**Crystals that contain phosphorus: Debye temperature, estimated Vickers hardness and elastic constant C13**

With PBEsol in VASP, the Debye temperature, estimated Vickers hardness and elastic constant C13 were calculated for 8 crystals that contain phosphorus. The table collects the results.

| crystal | structure | elastic Debye temperature (K) | estimated Vickers hardness (GPa) | C13 (GPa) |
|---|---|---|---|---|
| In5AsP4 | I-4 | 282 | 4.71 | 51 |
| Ga4AsPN2 | P-42m | 435 | 8.88 | 84 |
| Ga2InB2P5 | I-4m2 | 499 | 9.56 | 69 |
| Al3PN2 | I-4m2 | 691 | 10.71 | 124 |
| Al2BAs2P | I-4m2 | 479 | 8.10 | 65 |
| InB2P3 | I-4m2 | 554 | 10.86 | 75 |
| AlIn2As2P | I-4m2 | 295 | 4.90 | 50 |
| GaIn3As3P | R3m | 263 | 4.45 | 35 |

Crystals with a higher elastic constant C13 mostly have a higher estimated Vickers hardness as well, though the rule does not hold for every pair. For In5AsP4 and AlIn2As2P the tendency is reversed: elastic constant C13 51 GPa against 50 GPa, estimated Vickers hardness 4.71 GPa against 4.90 GPa, so In5AsP4 has the higher elastic constant C13 but the lower estimated Vickers hardness.

At the top end of the elastic constant C13 range stands Al3PN2 with 124 GPa. The bottom end is GaIn3As3P with 35 GPa. For the crystals that contain indium, 5 in number, the mean elastic constant C13 is 56 GPa. The rest come to 91 GPa.